Crystals that contain silicon, calculated formation energy and mean nearest-neighbour distance

The table lists formation energy and mean nearest-neighbour distance for 10 crystals that contain silicon, calculated with PET-OMat-S in UPET.

| crystal | formation energy (eV/atom) | mean nearest-neighbour distance (Å) |
|---|---|---|
| Si5SnPbC5 (P3m1) | 0.21 | 1.9948 |
| Si6Ge5Sn (P31m) | 0.05 | 2.4177 |
| Ge2SiN4 (Cc) | -0.38 | 1.7924 |
| Ni2PdRuSi2Ge2 (Pm) | -0.39 | 2.3805 |
| CoCu2SiS4 (I-42m) | -0.40 | 2.2197 |
| SrZnSi (P6_3/mmc) | -0.43 | 2.7763 |
| Ni2PdPtSi2 (P3m1) | -0.47 | 2.3451 |
| Pd3Pt3SiGe2 (Pm) | -0.54 | 2.4869 |
| LaNdAl2Si2 (Imm2) | -0.66 | 2.7111 |
| Zr2VPd3Si3 (Amm2) | -0.80 | 2.5348 |

Crystals with a larger mean nearest-neighbour distance mostly have a lower formation energy. An exception: Si6Ge5Sn has a larger mean nearest-neighbour distance than CoCu2SiS4 (2.4177 Å against 2.2197 Å), while its formation energy is higher (0.05 eV/atom against -0.40 eV/atom). Si5SnPbC5 has the highest formation energy in the table, 0.21 eV/atom, and Zr2VPd3Si3 the lowest, -0.80 eV/atom. The 4 crystals that contain palladium have a mean formation energy of -0.55 eV/atom, the others one of -0.27 eV/atom. Si6Ge5Sn and Ni2PdRuSi2Ge2 have nearly the same mean nearest-neighbour distance, 2.4177 Å and 2.3805 Å, but their formation energy differs clearly: 0.05 eV/atom against -0.39 eV/atom.